Poisson's ratio, elastic constant C13 and formation energy of crystals that contain tin

For 10 crystals that contain tin, the table gives the Poisson's ratio, elastic constant C13 and formation energy as obtained from PBEsol calculations carried out with VASP 6.6.1. No calculation enters the mean atomic mass. It follows from the formula of each crystal.

| crystal | Poisson's ratio | C13 (GPa) | formation energy (eV/atom) | mean atomic mass (u) |
|---|---|---|---|---|
| Si9Sn (I-4) | 0.2333 | 58.29 | 0.0382 | 37.15 |
| CdSn2Cl6 (P-31m) | 0.3903 | 33.67 | −1.0106 | 62.50 |
| In2CdSnAs4 (I-42m) | 0.3023 | 44.48 | −0.1408 | 95.06 |
| CuPdSn2 (P-3m1) | 0.3552 | 80.03 | −0.3120 | 101.85 |
| Cs2SnBr4Cl2 (I4/mmm) | 0.2627 | 7.61 | −1.4708 | 86.12 |
| SnP3 (R-3m) | 0.2672 | 34.81 | −0.0583 | 52.91 |
| Ca6SiSnO2 (P4/mmm) | 0.1783 | 29.89 | −1.6268 | 41.93 |
| Ba2SnS3 (P-3m1) | 0.2865 | 40.88 | −1.5420 | 81.59 |
| CdNiSn2 (P-3m1) | 0.3025 | 52.92 | −0.1607 | 102.13 |
| CuAuSn (I4/mmm) | 0.3581 | 93.37 | −0.1299 | 126.41 |

As a rule, though not always, a crystal with a higher Poisson's ratio also has a higher mean atomic mass. The trend does not hold for CdSn2Cl6 and In2CdSnAs4. With 0.3903, CdSn2Cl6 has the higher Poisson's ratio (against 0.3023 for In2CdSnAs4), but its mean atomic mass is lower: 62.50 u against 95.06 u. Averaged over the 3 crystals that contain cadmium, the Poisson's ratio is 0.3317. For the remaining crystals the mean is 0.2773.